## Computed defect formation energy and outward shift of the neighbours of selected point defects in crystals that contain nitrogen

We calculated the defect formation energy and outward shift of the neighbours of 15 point defects in crystals that contain nitrogen with SevenNet-0+D3(BJ), using SevenNet 0.13.0. The results are summarized in the table.

```
crystal,crystal structure,defect,defect formation energy (eV),mean outward shift of neighbours (Å)
SrN6,Fddd,"N vacancy (2-fold site), cell of 55 atoms",-0.5,-0.6
LiNO3,R-3c,"N vacancy, cell of 39 atoms",3.1,-0.4
SiGe3N4O2,P1,"O vacancy (next to 2 Ge), cell of 29 atoms",3.8,-0.3
Si2GeSn3N8,Imm2,"N vacancy (next to 1 Ge, 1 Si and 2 Sn), cell of 27 atoms",1.0,0.0
NaTaN2,R-3m,"Na vacancy, cell of 27 atoms",2.7,0.0
Sr2NCl,R-3m,"Cl vacancy, +1% biaxial strain in the (0001) plane, cell of 27 atoms",4.7,0.0
Nb2VN3,Pmn2_1,"Nb vacancy (site 1 of 2), cell of 23 atoms",3.3,0.1
Si2N2O,Cmc2_1,"Si vacancy, cell of 29 atoms",12.8,0.1
YSc2AlN4,R3m,"Y vacancy, cell of 31 atoms",6.8,0.1
Ca3BN3,P4/mmm,"Ca vacancy (6-fold site), cell of 27 atoms",5.6,0.1
Sc2InN3,I4/mmm,"Sc vacancy, cell of 29 atoms",7.5,0.2
YSc2In3N6,P3m1,"Sc vacancy (site 1 of 2), cell of 35 atoms",6.4,0.2
YSc3AlN5,R3m,"Sc vacancy (site 2 of 3), cell of 29 atoms",8.3,0.2
ScAlGa2N4,P3m1,"Al vacancy, cell of 31 atoms",9.1,0.3
Si3Ge3N8,Imm2,"Si vacancy (4-fold site), cell of 27 atoms",9.1,0.3
```

Crystals with a higher defect formation energy tend to have a larger outward shift of the neighbours as well. Compare the Si vacancy in Si2N2O with the Sc vacancy in Sc2InN3: the defect formation energy is 12.8 eV for the Si vacancy in Si2N2O and 7.5 eV for the Sc vacancy in Sc2InN3, so the Si vacancy in Si2N2O has the higher defect formation energy. Its outward shift of the neighbours, however, is smaller, 0.1 Å against 0.2 Å. The defect formation energy is highest for the Si vacancy in Si2N2O and lowest for the N vacancy in SrN6, with values of 12.8 eV and -0.5 eV. The energies refer to neutral defects, formed by exchanging atoms with the pure elements.